Table of band gaps for crystals of three elements

For 11 crystals of three elements I calculated the band gaps with LDA in the unnamed plane-wave code. The results are in the table that follows. Mean atomic masses are taken from the formulas, not from the calculations. I expect the LDA band gaps to be smaller than measured values, as is usual for this method.

| crystal | structure | mean atomic mass (u) | band gap (eV) |
|---|---|---|---|
| SrHfO3 | I4/mcm | 62.8 | 4.06 |
| SrHfO3 | P4mm | 62.8 | 3.72 |
| LaAlO3 | cubic perovskite | 42.8 | 3.41 |
| NaNbO3 | Pm-3m | 32.8 | 1.67 |
| Tl4HgI6 | P4/mnc | 161.8 | 1.19 |
| Ni2SiO4 | spinel | 29.9 | 0.53 |
| ErVO4 | I4_1/amd | 47.0 | 0.11 |
| TiMoB4 | P6/mmm | 31.2 | 0.00 |
| ZrAl3N4 | P4/mmm | 28.5 | 0.00 |
| ScCo3B2 | P6/mmm | 40.6 | 0.00 |
| Ti4AlC3 | P6_3/mmc | 31.8 | 0.00 |

I split the table into the 6 crystals that contain oxygen and the remainder. The mean band gap is 2.25 eV in the first group and 0.24 eV in the second. In general, a higher mean atomic mass goes with a larger band gap in this set, with some exceptions. An example against the trend: ScCo3B2 has a higher mean atomic mass than Ni2SiO4, 40.6 u compared with 29.9 u, and still a smaller band gap, 0.00 eV compared with 0.53 eV.